Below, the minimum optical phonon frequency, volume per atom and basal-plane lattice thermal conductivity at 300 K are listed for 7 crystals that contain germanium. These values were obtained from calculations with r2SCAN in the unnamed code.

| crystal | min. optical phonon at Γ (cm⁻¹) | volume per atom (Å³) | basal-plane lattice thermal conductivity at 300 K (W/(m K)) |
|---|---|---|---|
| CdAg2GeTe4 (I-42m) | 27.42 | 32.26 | 1.23 |
| Ge2SnN4 (R3m) | 128.47 | 11.03 | 21.64 |
| HfGe5N8 (R-3m) | 84.67 | 10.57 | 10.63 |
| SiGe5N8 (R-3m) | 156.41 | 9.61 | 49.91 |
| SiGe3 (P-3m1) | 58.26 | 22.03 | 52.33 |
| Ge3Sn (P-3m1) | 40.33 | 25.81 | 26.05 |
| Si3Ge4Sn (R3m) | 49.77 | 23.05 | 43.66 |

A tendency can be seen for the minimum optical phonon frequency to be lower where the volume per atom is larger. Against this tendency, Ge2SnN4 has a larger volume per atom than HfGe5N8 (11.03 Å³ against 10.57 Å³) and still a higher minimum optical phonon frequency (128.47 cm⁻¹ against 84.67 cm⁻¹). The highest minimum optical phonon frequency in the table is found for SiGe5N8 (156.41 cm⁻¹), and the lowest for CdAg2GeTe4 (27.42 cm⁻¹).